Here are 20 titanium-doped crystals. For each I give the change in volume per atom, distance to the site's neighbours and maximum gap near the Fermi level as I calculated them at the PBE level with VASP.

```
crystal    crystal structure                                                               defect  change in volume (%)  mean distance to neighbours (Å)  max. gap near the Fermi level (eV)
NaLiNb2O6                 R3                                           Ti-doped, cell of 40 atoms                 -0.27                           1.8652                               3.019
ZrSiO4                 I-4m2  Ti-doped, −3.6% biaxial strain in the (001) plane, cell of 30 atoms                 -1.64                           1.8714                               2.517
ZrHf3O8                P-4m2                                           Ti-doped, cell of 48 atoms                 -0.64                           1.8918                               3.347
NaMnO2                  C2/m                                           Ti-doped, cell of 32 atoms                 -0.78                           1.9778                               1.198
SnO2                    Cmmm  Ti-doped, −2.4% biaxial strain in the (110) plane, cell of 24 atoms                 -0.86                           1.9850                               1.554
Al2GaN3                   Cm                                           Ti-doped, cell of 36 atoms                  0.76                           2.0022                               3.274
Ta2O5                   Cmmm                                           Ti-doped, cell of 28 atoms                 -0.46                           2.0038                               2.228
Ba2ScNbO6              Fm-3m                                           Ti-doped, cell of 40 atoms                 -0.47                           2.0061                               2.692
LuTaO4                  P2/c                                           Ti-doped, cell of 24 atoms                 -1.11                           2.0096                               3.765
In2CdO4               spinel                                           Ti-doped, cell of 28 atoms                 -1.05                           2.0247                               1.073
Ba2ZrSnO6              Fm-3m                                           Ti-doped, cell of 40 atoms                 -1.34                           2.0282                               2.924
InCuO2                  R-3m                                           Ti-doped, cell of 28 atoms                 -1.40                           2.0328                               0.400
YAlO3                   Imma                                           Ti-doped, cell of 40 atoms                 -0.68                           2.1324                               2.755
Sc3InN4               I4/mmm                                           Ti-doped, cell of 32 atoms                 -1.19                           2.1720                               0.582
Sc3In2N5                C2/m                                           Ti-doped, cell of 30 atoms                 -1.90                           2.1990                               1.146
ScInN2                  R-3m                                           Ti-doped, cell of 32 atoms                 -1.44                           2.2128                               1.054
TaNbN2                  Imm2                                           Ti-doped, cell of 36 atoms                 -0.64                           2.2249                               0.400
YScInN3                 I4mm                                           Ti-doped, cell of 30 atoms                 -0.65                           2.2338                               0.613
NaCrSe2                 R-3m                                           Ti-doped, cell of 28 atoms                  0.79                           2.6286                               0.749
Cs2SnI6                Fm-3m                                           Ti-doped, cell of 36 atoms                 -1.36                           2.7794                               0.430
```

- Although Ti-doped In2CdO4 and Ti-doped Ba2ZrSnO6 are about level in distance to the site's neighbours, at 2.0247 Å and 2.0282 Å, they are well apart in maximum gap near the Fermi level, at 1.073 eV and 2.924 eV.
- There is a loose tendency for crystals with a larger distance to the site's neighbours to have a smaller maximum gap near the Fermi level.
- One case that goes against this is Ti-doped LuTaO4 and Ti-doped ZrSiO4: Ti-doped LuTaO4 has the larger distance to the site's neighbours of the two (2.0096 Å against 1.8714 Å), yet its maximum gap near the Fermi level of 3.765 eV is larger than the 2.517 eV of Ti-doped ZrSiO4.
- The 6 crystals that contain indium have a mean maximum gap near the Fermi level of 0.811 eV. For the others it is 2.204 eV.